This table holds calculated minimum direct gaps for 10 crystals of four elements. The calculations used r2SCAN+SOC as implemented in the unnamed code. Before these calculations, each structure was relaxed with HSE06. The column of mean atomic mass comes from the chemical formula alone.

```
crystal       structure  mean atomic mass (u)  minimum direct gap (eV)
Y3Sc2GaN6          C2/m                 42.53                    0.889
SrCu2SiS4         I-42m                 46.38                    1.781
Cd2SiSnP4           I-4                 61.94                    1.584
ZnInAsSe            R3m                 83.52                    0.472
ZnCd2Hg2S5           Cm                 85.17                    0.847
Mg2Cd3Te3Se2         Cm                 92.66                    1.471
InCdAgSe3            Cm                 95.34                    0.197
GaCdSbSe            R3m                 95.72                    0.355
Sr2ZnBiP         P2_1/m                 96.11                    0.561
InHgPSe             R3m                106.34                    0.155
```

The largest minimum direct gap belongs to SrCu2SiS4, at 1.781 eV. The smallest minimum direct gap belongs to InHgPSe, at 0.155 eV. A higher mean atomic mass mostly goes with a smaller minimum direct gap in this table. One case against the trend: for Cd2SiSnP4 the mean atomic mass is 61.94 u and the minimum direct gap is 1.584 eV, for Y3Sc2GaN6 the mean atomic mass is 42.53 u and the minimum direct gap is 0.889 eV. The higher mean atomic mass here comes with the larger minimum direct gap. Averaged over the 3 crystals that contain indium, the minimum direct gap is 0.275 eV. Averaged over the others, it is 1.070 eV.